## Crystals of three elements and their calculated Young's modulus, volume per atom, density and bulk modulus

We calculated the Young's modulus, volume per atom, density and bulk modulus of 17 crystals of three elements using PET-OMat-S as implemented in UPET 0.3.1, and the results are collected in the following table.

| crystal | structure | Young's modulus (GPa) | volume per atom (Å³) | density (g/cm³) | bulk modulus (GPa) |
|---|---|---|---|---|---|
| Hf3W5N8 | Pmm2 | 437.7 | 10.690 | 15.21 | 335.3 |
| HfW2N3 | P2/m | 188.4 | 10.737 | 15.16 | 276.4 |
| Hf6TaB7 | C2/m | 205.8 | 13.771 | 11.43 | 168.8 |
| Zr3W2N5 | P-6m2 | 420.3 | 11.453 | 10.31 | 270.9 |
| PdPtSi2 | P2_1/m | 170.7 | 15.214 | 9.76 | 157.1 |
| Pd6Si2Ge | P-6 | 133.6 | 14.733 | 9.61 | 165.3 |
| HfNbSi | Ima2 | 230.3 | 17.485 | 9.48 | 157.5 |
| In4Au3Sn2 | P-3m1 | 38.6 | 25.219 | 9.42 | 44.0 |
| Mn3Ni3Sn2 | P4mm | 149.5 | 13.825 | 8.68 | 95.9 |
| MnFe2Ni3 | Pmmm | 154.5 | 11.409 | 8.31 | 97.0 |
| MnCoSb4 | P2/m | 130.8 | 20.690 | 8.04 | 89.0 |
| Ti5Te2Se2 | C2/m | 108.6 | 19.980 | 6.03 | 67.2 |
| Al4Co3Ni | R3 | 179.2 | 12.157 | 5.86 | 155.6 |
| Ni2Mo3Si10 | I4/mmm | 242.2 | 14.651 | 5.18 | 162.2 |
| TiAl2Ni | Heusler | 81.2 | 14.148 | 4.71 | 115.1 |
| AlGa2As3 | P3m1 | 97.5 | 23.716 | 4.57 | 61.8 |
| LiMg10Pb | P-62m | 38.8 | 23.066 | 2.74 | 31.6 |

Of all entries, Hf3W5N8 shows the highest density, 15.21 g/cm³, and LiMg10Pb the lowest, 2.74 g/cm³. The bulk modulus and the density tend to increase together, so that crystals whose bulk modulus is higher mostly show a higher density.

Not all pairs follow the trend. For Ni2Mo3Si10, the bulk modulus is higher than for In4Au3Sn2 (162.2 GPa against 44.0 GPa), while the density of Ni2Mo3Si10 (5.18 g/cm³) is lower than that of In4Au3Sn2 (9.42 g/cm³). The 3 crystals that contain nitrogen have a mean density of 13.56 g/cm³, while the remaining ones average 7.42 g/cm³.